## Crystals that contain oxygen: band gaps

Here are band gaps for 10 crystals that contain oxygen. None of these are measured. They were calculated with PBEsol0 in the unnamed code. These calculations start from structures relaxed with PBEsol. The mean atomic mass is not a calculated result. It follows from the formula.

| crystal | structure | band gap (eV) | mean atomic mass (u) |
|---|---|---|---|
| ZrTiPb2O6 | P4/mmm | 3.541 | 64.95 |
| ScTaPb2O6 | Amm2 | 4.473 | 73.63 |
| ScAl2BiO6 | I-42m | 4.439 | 40.39 |
| Si3GeO8 | P3m1 | 7.395 | 23.74 |
| SiO2 | P6_3/mmc | 7.940 | 20.03 |
| ScFeBi2O6 | R3 | 4.180 | 61.48 |
| Hf2SnPb3O9 | P4/mmm | 4.176 | 82.75 |
| In2Ag3BiO6 | C2/m | 3.647 | 71.52 |
| BaGaBO3F2 | P-62c | 7.853 | 37.98 |
| Bi2SeO2 | I4/mmm | 1.771 | 105.79 |

Sort the crystals by mean atomic mass. The band gap then mostly falls along the list. So a higher mean atomic mass tends to go with a smaller band gap. The tendency does not hold for ScTaPb2O6 and ZrTiPb2O6. The mean atomic mass is 73.63 u for ScTaPb2O6 and 64.95 u for ZrTiPb2O6. The band gap is 4.473 eV for ScTaPb2O6 and 3.541 eV for ZrTiPb2O6, so larger for ScTaPb2O6.